### Computed density, band gap and lattice parameter a of selected crystals of space group P4/nmm that contain fluorine

For 8 crystals of space group P4/nmm that contain fluorine, density, band gap and lattice parameter a were computed at the PBE level using Quantum ESPRESSO 7.5 and are summarized in the table. The mean atomic masses listed are formula-based values, not calculation results. With PBE, volumes come out slightly large and densities correspondingly slightly small.

```
crystal	density (g/cm³)	band gap (eV)	mean atomic mass (u)	a (Å)
BaIF	5.16	4.08	94.4	4.660
BaClF	4.39	5.44	63.9	4.440
SrZnSbF	5.46	0.00	73.4	4.329
SrAgSeF	5.89	1.04	73.4	4.202
SrZnAsF	5.21	0.71	61.7	4.136
SrZnPF	4.54	0.88	50.7	4.045
BaZnNF	5.90	1.56	58.9	3.833
SrZnNF	5.27	1.21	46.5	3.720
```

A higher mean atomic mass is mostly accompanied by a larger lattice parameter a. SrAgSeF deviates from this trend: its mean atomic mass (73.4 u) exceeds that of BaClF (63.9 u), yet its lattice parameter a (4.202 Å) is smaller than that of BaClF (4.440 Å).